Crystals of space group Pmmm: calculated density and mean nearest-neighbour distance

This table gives density and mean nearest-neighbour distance for 13 crystals of space group Pmmm. The values are not measured. They were calculated with PET-OMat-S, using UPET. The mean atomic mass follows from the chemical formula alone, so it is not a calculated result.

| crystal | density (g/cm³) | mean nearest-neighbour distance (Å) | mean atomic mass (u) |
|---|---|---|---|
| Sc2PBr2Cl | 3.516 | 2.627 | 52.69 |
| ScCrH2 | 4.071 | 1.813 | 24.74 |
| ZnSnS2 | 4.959 | 2.631 | 62.05 |
| Cr3AlB4 | 5.383 | 1.960 | 28.28 |
| HfV3O8 | 5.802 | 1.956 | 38.28 |
| ScZrGa2 | 6.058 | 2.948 | 68.91 |
| Zr2NbMoB8 | 6.560 | 2.028 | 38.15 |
| TaNbV2Si4 | 6.989 | 2.555 | 61.01 |
| HfTiSi2 | 7.224 | 2.680 | 70.63 |
| HfSn3O8 | 7.244 | 2.091 | 55.22 |
| TiTaGe2 | 9.428 | 2.787 | 93.52 |
| Fe3Co3Pb2C2 | 10.967 | 2.107 | 78.28 |
| TaCuAgPt | 14.020 | 2.751 | 136.86 |

Of all crystals in the table, TaCuAgPt has the highest density and Sc2PBr2Cl the lowest. The table shows a tendency for the mean atomic mass to increase with the density. Some crystals do not fit this tendency. Compare Zr2NbMoB8 and ZnSnS2. Zr2NbMoB8 has the higher density, 6.560 g/cm³ against 4.959 g/cm³. Its mean atomic mass, however, is lower: 38.15 u against 62.05 u. A larger volume per atom accounts for the lower density of ZnSnS2. Each atom of ZnSnS2 occupies 20.78 Å³, while each atom of Zr2NbMoB8 occupies 9.66 Å³. Density is mean atomic mass over volume per atom, so ZnSnS2 ends up less dense than Zr2NbMoB8 despite its heavier atoms. For the 3 crystals that contain tantalum, the mean density is 10.146 g/cm³, compared with 6.178 g/cm³ for the others. Whether each of these crystals can be made is not something this kind of calculation can tell. Some of them exist only on paper.